We calculated the surface energy and mean nearest-neighbour distance of 6 films with (0001) faces. The method was PET-MAD-S 1.6, and the program was UPET 0.3.1. The results are in the table.

```
crystal,crystal structure,film,surface energy (J/m²),mean nearest-neighbour distance (Å)
Zr(0001),P6/mmm,14.5 Å,2.286,2.99
LuAl3(0001),P6_3/mmc,9.2 Å,1.298,2.81
PtIr3(0001),P6_3/mmc,6.7 Å,2.192,2.68
W2Mo5(0001),R-3m,19.0 Å,3.329,2.66
Ru(0001),hcp,6.4 Å,2.828,2.59
Si3N4(0001),P6_3/m,5.9 Å,2.888,1.65
```

Surface energy and mean nearest-neighbour distance tended to move in opposite directions. A higher surface energy usually came with a smaller mean nearest-neighbour distance. The tendency failed for Zr(0001) and LuAl3(0001). Zr(0001) had a higher surface energy (2.286 J/m² against 1.298 J/m²). But its mean nearest-neighbour distance of 2.99 Å was larger than the 2.81 Å of LuAl3(0001). The highest surface energy belonged to W2Mo5(0001). It came to 3.329 J/m². The lowest belonged to LuAl3(0001), at 1.298 J/m².